The table below lists the longitudinal speed of sound, Poisson's ratio and lattice thermal conductivity at 300 K of 10 crystals of space group R3m that contain sulfur, all calculated with PBEsol in VASP 6.6.1.

| crystal | longitudinal speed of sound (km/s) | Poisson's ratio | lattice thermal conductivity at 300 K (W/(m K)) |
|---|---|---|---|
| Zn5TeSeS3 | 4.72 | 0.3089 | 9 |
| ZnBeS2 | 6.51 | 0.2776 | 28 |
| MgZnSeS | 4.91 | 0.3348 | 14 |
| Zn3CdSeS3 | 4.75 | 0.3302 | 12 |
| Zn2TeS | 4.33 | 0.3025 | 9 |
| Mg2Cd2TeS3 | 4.29 | 0.3599 | 4 |
| Cd2TeS | 3.55 | 0.3601 | 4 |
| Zn2BeS3 | 6.05 | 0.2948 | 22 |
| Cd5TeSeS3 | 3.76 | 0.3694 | 3 |
| ZnCdSeS | 4.19 | 0.3404 | 10 |

On the whole, longitudinal speed of sound and lattice thermal conductivity at 300 K go together here: where the longitudinal speed of sound is higher, the lattice thermal conductivity at 300 K is usually higher too. Counterexample: Zn5TeSeS3, longitudinal speed of sound 4.72 km/s, lattice thermal conductivity at 300 K 9 W/(m K), against ZnCdSeS, longitudinal speed of sound 4.19 km/s, lattice thermal conductivity at 300 K 10 W/(m K). The longitudinal speed of sound is higher for Zn5TeSeS3, the lattice thermal conductivity at 300 K lower. A mean lattice thermal conductivity at 300 K of 6 W/(m K) applies to the 5 crystals that contain tellurium, against 17 W/(m K) for all other entries. The highest lattice thermal conductivity at 300 K in the table belongs to ZnBeS2 (28 W/(m K)). The lowest lattice thermal conductivity at 300 K belongs to Cd5TeSeS3 (3 W/(m K)).